### Computed lattice parameter a and density for crystals of the CsCl type

For 13 crystals of the CsCl type, the table reports the lattice parameter a and density as calculated with OFR2 in VASP 6.6.1. The calculations do not produce the mean atomic mass. The formula alone determines it.

```
crystal  mean atomic mass (u)  a (Å)  density (g/cm³)
WMo                     139.9   3.15           14.894
AlRu                     64.0   2.98            8.064
VRh                      76.9   3.02            9.315
GaCo                     64.3   2.83            9.412
AuSn                    157.8   3.49           12.329
VPt                     123.0   3.09           13.787
FeCo                     57.4   2.81            8.628
CuAg                     85.7   3.04           10.109
MnFe                     55.4   2.78            8.540
CuAu                    130.3   3.05           15.174
MnNi                     56.8   2.88            7.875
VRu                      76.0   2.98            9.563
CuPd                     85.0   2.96           10.829
```

A higher mean atomic mass generally goes along with a larger lattice parameter a in this table, although the trend is not strict. Compared with AlRu, CuPd has a higher mean atomic mass (85.0 u against 64.0 u) and still a lattice parameter a that is smaller (2.96 Å against 2.98 Å). The lattice parameter a ranges from 2.78 Å for MnFe to 3.49 Å for AuSn.